**Results for point defects in crystals that contain phosphorus: defect formation energy and gap between filled and empty levels**

For 10 point defects in crystals that contain phosphorus, the table gives the defect formation energy and gap between filled and empty levels as we calculate them with PBE, using Quantum ESPRESSO.

| crystal | crystal structure | defect | defect formation energy (eV) | gap between filled and empty levels (eV) |
|---|---|---|---|---|
| GaAlP2 | R3m | Al-on-Ga antisite, cell of 28 atoms | −0.4 | 1.6 |
| Ga3InAsP3 | P3m1 | P-on-As antisite, cell of 32 atoms | −0.1 | 0.6 |
| Al2Ga3P5 | R3m | Ga-on-Al antisite (site 2 of 2), cell of 30 atoms | 0.4 | 1.6 |
| GaP | R-3m | Ga-on-P antisite, cell of 28 atoms | 1.1 | 0.0 |
| Al3In3As5P | Pmm2 | As-on-In antisite (site 2 of 3), cell of 24 atoms | 1.6 | 0.3 |
| GaInAsP | R3m | H interstitial, −0.75% biaxial strain in the (0001) plane, cell of 29 atoms | 1.6 | 0.0 |
| In2AsP | P-4m2 | P-on-In antisite, cell of 32 atoms | 2.0 | 0.2 |
| AlGaIn2P4 | R3m | P-on-Ga antisite, cell of 32 atoms | 2.3 | 0.0 |
| Ga3In2As2P3 | Cm | P vacancy (next to 1 Ga and 3 In), cell of 29 atoms | 2.4 | 0.0 |
| Al4GaP5 | R3m | P-on-Al antisite (site 2 of 4), cell of 30 atoms | 3.0 | 0.1 |

For the remaining crystals the mean gap between filled and empty levels is 0.8 eV, while for the 6 that contain indium it is 0.2 eV. In most cases, a larger gap between filled and empty levels goes with a lower defect formation energy.

The P-on-In antisite in In2AsP and the Ga-on-P antisite in GaP go against this tendency. The gap between filled and empty levels of the P-on-In antisite in In2AsP is larger (0.2 eV against 0.0 eV), yet its defect formation energy is higher (2.0 eV against 1.1 eV). Likewise, the P-on-Al antisite in Al4GaP5 shows the larger gap between filled and empty levels (0.1 eV, compared with 0.0 eV for the H interstitial in GaInAsP), while its defect formation energy is higher: 3.0 eV against 1.6 eV for the H interstitial in GaInAsP.

All defects here are neutral. Their energies assume that atoms are exchanged with the pure elements.